## Maximum zone-centre phonon frequency without LO shift, longitudinal speed of sound, transverse speed of sound and volume per atom of crystals of space group Pm

The table below lists the maximum zone-centre phonon frequency without LO shift, longitudinal speed of sound, transverse speed of sound and volume per atom of 12 crystals of space group Pm, calculated with MACE-MPA-0 in MACE 0.3.16.

```
crystal      max. phonon at Γ, no LO shift (cm⁻¹)  longitudinal speed of sound (km/s)  transverse speed of sound (km/s)  volume per atom (Å³)
Co3Pd3Si2Ge                                 387.1                                 5.4                              2.62                13.115
Ta2NbPN2                                    404.8                                 4.5                              1.96                13.532
Cd8Te3Se2S3                                 247.5                                 3.4                              1.64                30.870
TiAl3N4                                     629.7                                 8.9                              4.90                11.038
CoPd5Si2Ge                                  361.4                                 5.0                              2.40                14.194
Ti3PdSi2Ge2                                 282.2                                 5.1                              2.42                16.182
TiSbTe2Se2                                  235.7                                 2.1                              1.19                30.779
TaNbVN3                                     566.7                                 7.1                              3.64                10.289
HfTa3Si4                                    424.1                                 5.3                              2.94                15.553
HfCo3Si4                                    423.3                                 5.7                              2.80                12.441
TiInH2O4                                   2962.6                                 6.3                              3.52                 9.745
La3TiO6                                     452.4                                 5.1                              2.46                15.407
```

The longitudinal speed of sound and the transverse speed of sound tend to rise together: where the longitudinal speed of sound is higher, the transverse speed of sound is usually higher too. The trend does not hold for every pair. Co3Pd3Si2Ge has the higher longitudinal speed of sound (5.4 km/s against 5.3 km/s), yet its transverse speed of sound is lower than that of HfTa3Si4 (2.62 km/s against 2.94 km/s). The transverse speed of sound ranges from 1.19 km/s for TiSbTe2Se2 to 4.90 km/s for TiAl3N4. The 3 crystals that contain nitrogen have a mean transverse speed of sound of 3.50 km/s. The others have a mean of 2.44 km/s.

Calculations of this kind do not show whether all of these crystals can be made. Some of them exist only on paper.